**Calculated band gap, mean nearest-neighbour distance and effective electron mass of crystals of space group R32**

Each of the 8 crystals of space group R32 in the table was calculated with PBE+D3(BJ) using VASP, and the columns give their band gap, mean nearest-neighbour distance and effective electron mass.

```
crystal       band gap (eV)  mean nearest-neighbour distance (Å)  electron mass (mₑ)
Si2GePb3Cl18            2.2                                 2.34               3.836
NaP2HO6                 1.8                                 1.72               0.289
LiP2HO6                 3.2                                 1.64               0.387
AlB5N6                  3.8                                 1.49               1.017
SiGe2Pb3Cl18            2.1                                 2.37               1.972
ScB5N6                  2.3                                 1.51               0.689
Sc2H3Br3                1.9                                 2.22               0.845
InB5N6                  3.1                                 1.52               1.003
```

Of the crystals listed, SiGe2Pb3Cl18 has the largest mean nearest-neighbour distance, 2.37 Å, and AlB5N6 the smallest, 1.49 Å. There is a general tendency in the table for the band gap to be smaller when the mean nearest-neighbour distance is larger. Si2GePb3Cl18 and NaP2HO6 go against this trend. Si2GePb3Cl18 has the larger mean nearest-neighbour distance of the two (2.34 Å against 1.72 Å), yet its band gap, 2.2 eV, is larger than that of NaP2HO6, 1.8 eV. AlB5N6 and ScB5N6 have nearly the same mean nearest-neighbour distance (1.49 Å and 1.51 Å), but clearly different values of band gap, 3.8 eV and 2.3 eV. With PBE+D3(BJ), calculated band gaps tend to come out smaller than those found in measurements. A calculation of this kind does not establish that a crystal can be made, and some of the crystals considered here exist only on paper.